**Computed effective hole mass, effective electron mass, shear modulus and longitudinal speed of sound of crystals of space group Pm**

The following data cover 16 crystals of space group Pm. For each, the table gives the effective hole mass, effective electron mass, shear modulus and longitudinal speed of sound, calculated with PBEsol in the unnamed plane-wave code. Whether all of these crystals can be prepared is not something these calculations can answer. Some are known only from calculations.

```
crystal        hole mass (mₑ)  electron mass (mₑ)  shear modulus (GPa)  longitudinal speed of sound (km/s)
Cs3RbPb4Br12              1.4                 0.6                 7.20                                 2.2
Si5SnN8                   1.3                 0.5                87.84                                 8.8
Y2ScGaN4                  1.0                 0.4                39.67                                 6.0
Si7PbC8                   0.6                 0.3               155.34                                 9.4
Si3CN4                    0.6                 0.5                98.92                                 9.7
Ga7BN8                    0.5                 0.2               119.98                                 7.8
Mg2Cd2TeS3                0.5                 0.2                15.48                                 4.3
Al7GaP8                   0.4                 0.3                44.84                                 7.5
Sc3AlN4                   0.4                 0.5                67.46                                 8.4
In4TeS3                   0.4                 0.3                19.43                                 3.2
MgZnCd2TeS3               0.3                 0.2                18.14                                 4.2
Al3Ga2InP6                0.3                 0.3                44.70                                 6.4
Ga7BP8                    0.3                 0.3                58.26                                 6.4
Al2Ga3In2BP8              0.2                 0.3                47.00                                 6.2
Al4Ga2Sb3P3               0.2                 0.2                36.51                                 5.3
Al4Ga2Sb3AsP2             0.2                 0.1                35.68                                 5.2
```

The shear modulus ranges from 7.20 GPa for Cs3RbPb4Br12 to 155.34 GPa for Si7PbC8. Broadly, the longitudinal speed of sound follows the shear modulus: a higher shear modulus mostly goes with a higher longitudinal speed of sound. Ga7BN8 and Si5SnN8 show an exception. The shear modulus is higher for Ga7BN8 (119.98 GPa, against 87.84 GPa for Si5SnN8), yet the longitudinal speed of sound of Ga7BN8 is lower: 7.8 km/s against 8.8 km/s. The 3 crystals that contain silicon have a mean shear modulus of 114.03 GPa. For the others the mean is 42.64 GPa.